Table of formation energy, minimum direct gap and density for crystals of two elements

For 20 crystals of two elements I give here the formation energy, minimum direct gap and density. The values come from my own calculations with revTPSS, run in VASP. Unlike the other columns, the mean atomic mass comes from the formula and not from any calculation.

```
crystal    structure  formation energy (eV/atom)  minimum direct gap (eV)  mean atomic mass (u)  density (g/cm³)
PbTe       rock salt                      -0.387                     0.82                 167.4              8.1
CdSe        wurtzite                      -0.549                     0.81                  95.7              5.5
HfC      zinc blende                      -0.367                     0.22                  95.3             10.0
AlSb     zinc blende                      -0.092                     1.76                  74.4              4.2
SiSn        wurtzite                       0.165                     0.19                  73.4              4.5
SiSn            P3m1                       0.159                     0.39                  73.4              4.5
SnC         wurtzite                       0.681                     0.74                  65.4              6.7
WO3           P2_1/c                      -1.970                     1.48                  58.0              6.9
Cu3P       ReO3 type                       0.508                     0.40                  55.4              4.5
SiGe     zinc blende                       0.034                     1.78                  50.4              3.9
CdF2        fluorite                      -2.150                     3.66                  50.1              6.3
Si11Ge3          R3m                       0.015                     1.04                  37.6              3.0
CaCl2       fluorite                      -2.437                     5.15                  37.0              2.4
TiC      zinc blende                      -0.219                     0.41                  29.9              3.8
CaO        rock salt                      -3.017                     4.09                  28.0              3.3
CaF2        fluorite                      -3.928                     7.79                  26.0              3.2
MgF2        fluorite                      -3.391                     7.18                  20.8              3.4
SiC         wurtzite                      -0.365                     3.90                  20.0              3.2
Si3N4          Fd-3m                      -1.085                     3.41                  20.0              4.0
CaH2        fluorite                      -0.653                     3.61                  14.0              1.8
```

- The formation energy ranges from -3.928 eV/atom for CaF2 to 0.681 eV/atom for SnC.
- Where one crystal has a larger minimum direct gap than another, its formation energy is usually lower.
- The formation energy of SiC is higher than that of WO3 (-0.365 eV/atom against -1.970 eV/atom), even though SiC has the larger minimum direct gap (3.90 eV against 1.48 eV).
- SiGe and CdSe depart from the tendency as well. Although SiGe has the larger minimum direct gap of the two (1.78 eV versus 0.81 eV), its formation energy (0.034 eV/atom) is higher than that of CdSe (-0.549 eV/atom).